The ionisation energy, electron affinity and band gap of 15 films that contain arsenic appear in the table that follows. They come from calculations with PBE, carried out in GPAW. The crystal structures had been relaxed beforehand with PBEsol.

| crystal | crystal structure | film | ionisation energy (eV) | electron affinity (eV) | band gap (eV) |
|---|---|---|---|---|---|
| In5Sb2As3(110) | – | 11 Å, Sb at the surface | 4.4 | 4.00 | 0.44 |
| AgAsO2(001) | C2 | 18.9 Å | 5.1 | 2.79 | 2.27 |
| AlIn2As3(11-20) | P3m1 | 6.3 Å | 5.0 | 4.53 | 0.44 |
| GaIn2AsP2(010) | Imm2 | 6.1 Å | 4.9 | 4.44 | 0.44 |
| Cd2AsI(11-20) | R3m | 9.0 Å | 5.1 | 3.91 | 1.23 |
| Al2GaAsP2(010) | Imm2 | 11.7 Å | 5.3 | 4.30 | 1.02 |
| BeGeAs2(11-20) | P3m1 | 7.6 Å | 5.1 | 4.35 | 0.73 |
| GaAlAs2(010) | Cm | 10.1 Å | 5.0 | 4.24 | 0.78 |
| Ga3AsP2(11-20) | P3m1 | 3.9 Å | 5.5 | 3.68 | 1.77 |
| AlIn2Sb2As(010) | Imm2 | 13.3 Å | 4.4 | 3.86 | 0.55 |
| In3SbAsP(010) | Imm2 | 10.9 Å | 4.6 | 4.10 | 0.54 |
| InAs(110) | zinc blende | 6.5 Å | 4.9 | 4.48 | 0.40 |
| CdGeAsP(11-20) | R3m | 8.1 Å | 4.7 | 4.52 | 0.22 |
| AlAs(110) | zinc blende | 14.1 Å | 5.2 | 4.37 | 0.82 |
| Ga2AsN(010) | Cm | 10.7 Å | 5.3 | 3.91 | 1.38 |

As a general tendency, where the band gap is larger, the ionisation energy is higher too. This does not hold for every pair. Although the band gap of AlIn2Sb2As(010) (0.55 eV) is larger than that of InAs(110) (0.40 eV), the ionisation energy of AlIn2Sb2As(010) is lower: 4.4 eV against 4.9 eV. A further case runs against the trend. For AgAsO2(001) the band gap is 2.27 eV and for Al2GaAsP2(010) it is 1.02 eV, so AgAsO2(001) has the larger band gap. Even so, the ionisation energy of AgAsO2(001), 5.1 eV, is lower than the 5.3 eV of Al2GaAsP2(010).